### Crystals of space group R-3m that contain germanium: band gaps

This table gathers calculated band gaps for 10 crystals of space group R-3m that contain germanium. The calculations were done in GPAW with r2SCAN. Before these calculations, the structures were relaxed with a different method, PBEsol. The column with the mean atomic mass needs no calculation, since the formula fixes it.

\begin{tabular}{lrr}
\hline
crystal & band gap (eV) & mean atomic mass (u) \\
\hline
Zr2Si3GeN8 & 2.645 & 32.24 \\
ZrSi3Ge2N8 & 1.272 & 30.91 \\
MgGeO2 & 1.232 & 32.23 \\
ZnGeN2 & 1.212 & 41.51 \\
Ag2Ge2O3 & 1.166 & 58.43 \\
SiGe & 0.627 & 50.36 \\
CoNiGe4 & 0.000 & 68.02 \\
TiNbGe2 & 0.000 & 71.51 \\
Ge2SeS & 0.000 & 64.07 \\
GeSn & 0.000 & 95.67 \\
\hline
\end{tabular}

On the whole, the mean atomic mass goes down as the band gap goes up: where the band gap is larger, the mean atomic mass tends to be lower. The tendency does not hold everywhere. Compare Zr2Si3GeN8 and ZrSi3Ge2N8: the band gap is 2.645 eV for Zr2Si3GeN8 and 1.272 eV for ZrSi3Ge2N8, while the mean atomic mass is 32.24 u for Zr2Si3GeN8 and 30.91 u for ZrSi3Ge2N8, so the mean atomic mass of Zr2Si3GeN8 is higher. If we split the table, the 3 crystals that contain nitrogen come to a mean band gap of 1.710 eV, compared with 0.432 eV for the others.